The table lists the gap between filled and empty levels, outward shift of the neighbours and maximum shift of a host atom of 9 point defects in crystals that contain tin, which we calculate with PBE in CP2K.

```
crystal,crystal structure,defect,gap between filled and empty levels (eV),mean outward shift of neighbours (Å),max. shift of a host atom (Å)
Si5Ge4Sn,Imm2,"Ge vacancy (next to 2 Ge and 2 Si), cell of 49 atoms",0.000,-0.4,0.6
Si2GeSn,P-4m2,"Si vacancy, +2.4% biaxial strain in the (001) plane, cell of 31 atoms",0.000,-0.2,0.4
Si3Ge4Sn,Pmm2,"Ge vacancy (next to 4 Si), cell of 31 atoms",0.000,-0.2,0.3
HfTiSn2S8,C2/m,"S vacancy (next to 2 Sn and 1 Ti), cell of 23 atoms",0.000,0.2,0.4
Si2Ge3Sn,Cm,"Si-on-Ge antisite (site 1 of 6), cell of 24 atoms",0.071,0.0,0.1
Si5Ge4Sn3,P3m1,"Ge-on-Sn antisite (site 3 of 3), cell of 36 atoms",0.230,-0.1,0.1
Si7Ge8Sn,Pm,"Si-on-Ge antisite (site 7 of 8), cell of 32 atoms",0.294,0.0,0.0
SnSeS,Imma,"S-on-Se antisite, cell of 24 atoms",0.437,0.0,0.0
HfSnO4,Cmmm,"O vacancy (next to 1 Hf and 2 Sn), cell of 23 atoms",0.914,-0.1,0.2
```

- The mean gap between filled and empty levels comes to 0.099 eV for the 6 crystals that contain germanium and to 0.450 eV for the others.
- The gap between filled and empty levels tends to fall as the maximum shift of a host atom rises: where the maximum shift of a host atom is larger, the gap between filled and empty levels is mostly smaller.
- The O vacancy in HfSnO4 and the Si-on-Ge antisite in Si7Ge8Sn go against this tendency: the O vacancy in HfSnO4 has the larger maximum shift of a host atom (0.2 Å against 0.0 Å), yet its gap between filled and empty levels is larger, 0.914 eV against 0.294 eV.